### Minimum direct gap and volume per atom across a set of crystals of space group I-42d

Using GPAW 26.7.0 with WC, the minimum direct gap and volume per atom were calculated for 12 crystals of space group I-42d. The table below shows what came out. We should keep in mind that the mean atomic mass is not a calculated result. It is simply read off from the formula.

| crystal | minimum direct gap (eV) | mean atomic mass (u) | volume per atom (Å³) |
|---|---|---|---|
| GaAgSe2 | 0.2 | 83.9 | 24.502 |
| Al2TeC | 0.6 | 48.4 | 18.535 |
| ZnSnP2 | 0.8 | 61.5 | 22.287 |
| AlAgSe2 | 1.0 | 73.2 | 24.110 |
| MgGeP2 | 1.3 | 39.7 | 22.022 |
| AgBO2 | 1.5 | 37.7 | 9.162 |
| LiInSe2 | 1.6 | 69.9 | 26.003 |
| LiGaSe2 | 2.1 | 58.7 | 23.318 |
| Al2CO | 2.2 | 20.5 | 11.280 |
| SiSe2 | 2.3 | 62.0 | 25.307 |
| LiAlSe2 | 2.9 | 48.0 | 23.116 |
| LiBO2 | 7.4 | 12.4 | 7.263 |

Of all the crystals in the table, LiInSe2 has the largest volume per atom, at 26.003 Å³, and LiBO2 has the smallest volume per atom, at 7.263 Å³. As a rule, crystals with a larger volume per atom also have a higher mean atomic mass, though the rule does not hold in every case.

LiInSe2 does not follow this pattern. Its volume per atom of 26.003 Å³ is larger than the 24.502 Å³ of GaAgSe2, yet its mean atomic mass, 69.9 u, is lower than that of GaAgSe2 (83.9 u). A simple series shows a clear trend. In LiAlSe2 23.116 Å³, LiGaSe2 23.318 Å³, LiInSe2 26.003 Å³, one element is replaced by the next one down its group, and each replacement raises the volume per atom. Taking the mean volume per atom over the 3 crystals that contain oxygen gives 9.235 Å³. For the remaining crystals, the mean is 23.244 Å³.